## Debye temperature, longitudinal speed of sound, Poisson's ratio and elastic constant C13 for a set of crystals that contain sulfur

Each row of the table is one of 8 crystals that contain sulfur, and the columns give its Debye temperature, longitudinal speed of sound, Poisson's ratio and elastic constant C13. The numbers were calculated in the unnamed plane-wave code with PBE.

```
crystal,structure,elastic Debye temperature (K),longitudinal speed of sound (km/s),Poisson's ratio,C13 (GPa)
NdHS,P4/nmm,356,4.7,0.246,50
Zr4SeS7,R3m,298,4.4,0.225,18
Sn4Se3S5,R3m,244,3.7,0.237,15
SnPb2S3,P-3m1,239,3.8,0.257,39
CdS,P6_3mc,220,4.1,0.352,37
Zn3Cd3TeSe3S2,P31m,220,3.9,0.327,32
CdS,wurtzite,219,4.1,0.354,37
Zn2Hg2SeS3,P3m1,211,3.7,0.333,37
```

The Debye temperature and the Poisson's ratio mostly move in opposite directions: a higher Debye temperature usually comes with a lower Poisson's ratio. Compare NdHS with Zr4SeS7. Although NdHS has the higher Debye temperature (356 K, against 298 K), its Poisson's ratio of 0.246 is higher than the 0.225 of Zr4SeS7. CdS (wurtzite) has the highest Poisson's ratio in the table, at 0.354. The lowest Poisson's ratio belongs to Zr4SeS7, at 0.225. If you separate the 3 crystals that contain cadmium from the others, their mean Poisson's ratio is 0.344, against 0.260 for the remainder.